Calculations with PBE in GPAW 26.7.0 gave net spin moment per atom and work function for 9 films with (010) faces. The results are listed below. The structures used here come from a relaxation with PBEsol. That step came first.

```json
[
  {"crystal": "VGeSn(010)", "crystal structure": "Fdd2", "film": "4.5 Å", "net moment per atom (μB)": 0.00, "work function (eV)": 4.3},
  {"crystal": "CoPtGe2(010)", "crystal structure": "–", "film": "7 Å, Co at the surface", "net moment per atom (μB)": 0.08, "work function (eV)": 4.4},
  {"crystal": "Ga2Fe3B10(010)", "crystal structure": "–", "film": "8 Å, Ga at the surface", "net moment per atom (μB)": 0.09, "work function (eV)": 4.5},
  {"crystal": "NiPt2Ir(010)", "crystal structure": "–", "film": "8 Å, Ni at the surface", "net moment per atom (μB)": 0.10, "work function (eV)": 5.1},
  {"crystal": "Fe3B10P2(010)", "crystal structure": "–", "film": "8 Å, P at the surface", "net moment per atom (μB)": 0.12, "work function (eV)": 5.2},
  {"crystal": "CoPt2Ir(010)", "crystal structure": "–", "film": "8 Å, Co at the surface", "net moment per atom (μB)": 0.60, "work function (eV)": 5.0},
  {"crystal": "MnW(010)", "crystal structure": "Cmm2", "film": "4.2 Å", "net moment per atom (μB)": 0.78, "work function (eV)": 4.7},
  {"crystal": "FeCo(010)", "crystal structure": "Cmmm", "film": "10.0 Å", "net moment per atom (μB)": 2.17, "work function (eV)": 4.1},
  {"crystal": "Fe3Co(010)", "crystal structure": "Cmmm", "film": "7.9 Å", "net moment per atom (μB)": 2.35, "work function (eV)": 4.1}
]
```

The net spin moment per atom is largest for Fe3Co(010) (2.35 μB) and smallest for VGeSn(010) (0.00 μB). No clear link between the work function and the net spin moment per atom appears here. The crystals that contain cobalt number 4. Their net spin moment per atom is 1.30 μB on average, against 0.22 μB for the others.